**Single layers that contain selenium: calculated minimum direct gap and ionisation energy**

Calculations with PBEsol in PySCF have given us the minimum direct gap and ionisation energy of 7 single layers that contain selenium, which are set out in the table below. We took the crystal structures as relaxed earlier with PBE.

| crystal | minimum direct gap (eV) | ionisation energy (eV) |
|---|---|---|
| GeSe2 | 0.699 | 4.735 |
| BiAsTeSe2 | 0.786 | 5.803 |
| ScBiTeSe2 | 0.938 | 6.144 |
| BiSbTeSe2 | 1.116 | 5.922 |
| InSe | 1.381 | 5.927 |
| WMoSe4 | 1.483 | 5.301 |
| GaSe | 1.786 | 5.868 |

The largest minimum direct gap in the table belongs to GaSe (1.786 eV), and the smallest to GeSe2 (0.699 eV). The minimum direct gap and the ionisation energy do not appear to be connected in any clear way for these crystals. The mean minimum direct gap of the 3 crystals that contain tellurium is 0.947 eV. The crystals that remain have a mean minimum direct gap of 1.337 eV.